## Volume per atom and density across crystals that contain phosphorus

For 7 crystals that contain phosphorus, we calculated the volume per atom and density with PBE, using VASP 6.6.1, and collect the results here. The mean atomic mass is not a calculated result but follows from the formula.

<table>
<tr><th>crystal</th><th>structure</th><th>mean atomic mass (u)</th><th>volume per atom (Å³)</th><th>density (g/cm³)</th></tr>
<tr><td>LiPS3</td><td>P-6c2</td><td>26.8</td><td>18.0</td><td>2.48</td></tr>
<tr><td>Si2P</td><td>P-6m2</td><td>29.0</td><td>14.5</td><td>3.33</td></tr>
<tr><td>AlP2</td><td>P6_3mc</td><td>29.6</td><td>16.0</td><td>3.08</td></tr>
<tr><td>AlGa3P4</td><td>Pm</td><td>45.0</td><td>20.9</td><td>3.58</td></tr>
<tr><td>AsP2</td><td>Pnnm</td><td>45.6</td><td>19.7</td><td>3.84</td></tr>
<tr><td>Ga2P</td><td>Pnnm</td><td>56.8</td><td>20.1</td><td>4.68</td></tr>
<tr><td>Mo3P4</td><td>P-43m</td><td>58.8</td><td>17.4</td><td>5.61</td></tr>
</table>

- Of all entries, Mo3P4 has the highest density, at 5.61 g/cm³, and LiPS3 the lowest, at 2.48 g/cm³.
- As the mean atomic mass rises, the density mostly rises too, though not in every case.
- AlP2 runs against this trend: its mean atomic mass is higher than that of Si2P (29.6 u against 29.0 u), yet its density, at 3.08 g/cm³, is lower than the 3.33 g/cm³ of Si2P.
- Although the atoms of AlP2 are heavier than those of Si2P, AlP2 is less dense, because each atom occupies more volume: 16.0 Å³ against 14.5 Å³.